The table below lists the minimum optical phonon frequency, mean nearest-neighbour distance, formation energy and maximum zone-centre phonon frequency without LO shift of 14 crystals that contain arsenic, calculated with PET-OMAD-S+D3(BJ) in UPET.

| crystal | structure | min. optical phonon at Γ (cm⁻¹) | mean nearest-neighbour distance (Å) | formation energy (eV/atom) | max. phonon at Γ, no LO shift (cm⁻¹) |
|---|---|---|---|---|---|
| Al3SbAsP | Imm2 | 67.2 | 2.4400 | −0.26 | 408.0 |
| AlIn2AsP2 | P3m1 | 40.4 | 2.4677 | −0.21 | 385.0 |
| Ga7Sb2As5 | R3m | 28.9 | 2.4563 | −0.19 | 270.1 |
| Al5GaAs2P4 | Cm | 62.7 | 2.3593 | −0.43 | 447.9 |
| Al2In4B2Sb3As5 | P1 | 36.2 | 2.3454 | 0.09 | 570.5 |
| InB4As2N3 | Cm | −110.5 | 1.6114 | −0.14 | 1322.8 |
| Al4SbAs3 | P-43m | 70.7 | 2.4722 | −0.25 | 385.8 |
| In2AsP | R3m | 44.0 | 2.5441 | −0.13 | 316.3 |
| AlGa2As2P | I-4m2 | 70.5 | 2.3879 | −0.33 | 389.9 |
| In6SbAsP4 | Cm | 42.7 | 2.5467 | −0.11 | 339.4 |
| Al2SbAs | P3m1 | 38.0 | 2.5050 | −0.16 | 363.8 |
| GaIn2As3 | Imm2 | 47.1 | 2.4900 | −0.16 | 257.0 |
| AlGa2As3 | Imm2 | 69.2 | 2.4289 | −0.29 | 361.7 |
| RbZn2AsSe | I-4m2 | −32.2 | 2.5334 | −0.32 | 245.5 |

No crystal in the table exceeds the mean nearest-neighbour distance of In6SbAsP4, which is 2.5467 Å, and none falls below that of InB4As2N3, which is 1.6114 Å. Across the table, the mean nearest-neighbour distance tends to decrease as the maximum zone-centre phonon frequency without LO shift increases, though not in every case. One departure from the trend concerns Al2SbAs and Ga7Sb2As5. With a maximum zone-centre phonon frequency without LO shift of 363.8 cm⁻¹, Al2SbAs lies above Ga7Sb2As5 at 270.1 cm⁻¹, but its mean nearest-neighbour distance, 2.5050 Å, is larger than that of Ga7Sb2As5, 2.4563 Å.

By convention, imaginary phonon frequencies appear in the table below as negative values, and a structure with such a mode is not stable in this form.